# Crystals of four elements and their effective hole mass, effective electron mass and band gap

For 9 crystals of four elements, we calculated the effective hole mass, effective electron mass and band gap with LDA as implemented in VASP 6.6.1. Structural relaxation was carried out earlier with a separate method, PBE+D3(BJ).

```
crystal       structure  hole mass (mₑ)  electron mass (mₑ)  band gap (eV)
AlGa9In2Se12       P31m           0.185                 0.1           0.62
Si3Ge3As2P4          Cm           0.303                 0.3           0.34
ZnPbTeSe            R3m           0.421                 0.3           0.47
ZrGePb2O6          Pmm2           0.518                 0.8           2.08
LiAuIBr            P3m1           0.581                 0.2           0.50
ZnAl2P2I2          Fmm2           0.621                 0.3           0.64
LuTlAsCl            R3m           0.814                 0.7           1.63
PtSn2SeS5          P3m1           1.061                 0.4           0.32
SbI3Cl7F             P1           3.044                 1.8           1.06
```

A larger effective hole mass generally goes with a larger effective electron mass, although not in every case. LiAuIBr and Si3Ge3As2P4 run against this tendency. LiAuIBr has the larger effective hole mass of the two (0.581 mₑ against 0.303 mₑ), yet its effective electron mass is smaller (0.2 mₑ against 0.3 mₑ). A mean effective hole mass of 1.415 mₑ is found for the 3 crystals that contain iodine, while the other crystals average 0.550 mₑ.